This table gives the maximum gap near the Fermi level and maximum atomic spin moment of 11 point defects in crystals that contain aluminium. All values were calculated with HSE06+D3(BJ) using VASP 6.6.1. Before these calculations, I relaxed all structures with PBE.

| crystal | crystal structure | defect | max. gap near the Fermi level (eV) | max. spin moment of an atom (μB) |
|---|---|---|---|---|
| AlCl3 | – | 25% Ge, sheet | 3.69 | 0.3 |
| AlN | zinc blende | 12.5% Zn | 3.64 | 0.2 |
| AlInS3 | R-3 | 12.5% Cd | 2.03 | 0.1 |
| InAlN2 | Pmc2_1 | Cd-doped, +0.8% biaxial strain in the (001) plane, cell of 32 atoms | 1.45 | 0.3 |
| Al2AsP | R3m | Al vacancy (next to 1 As and 3 P), cell of 27 atoms | 1.32 | 0.3 |
| AlGaS3 | C2/m | Ga vacancy, cell of 29 atoms | 1.25 | 0.4 |
| MgAlGaO4 | R3m | 25% N | 1.13 | 0.7 |
| AlInCu2O4 | Pnnm | In vacancy, cell of 31 atoms | 0.75 | 0.4 |
| AlInAsP | P3m1 | In vacancy, cell of 35 atoms | 0.75 | 0.1 |
| AlGa5As6 | R3 | Al vacancy, cell of 47 atoms | 0.70 | 0.1 |
| AlGa2SbAs2 | Cm | As-on-Al antisite (site 1 of 2), cell of 36 atoms | 0.63 | 0.0 |

Within this set, the maximum gap near the Fermi level and the maximum atomic spin moment vary without any evident connection.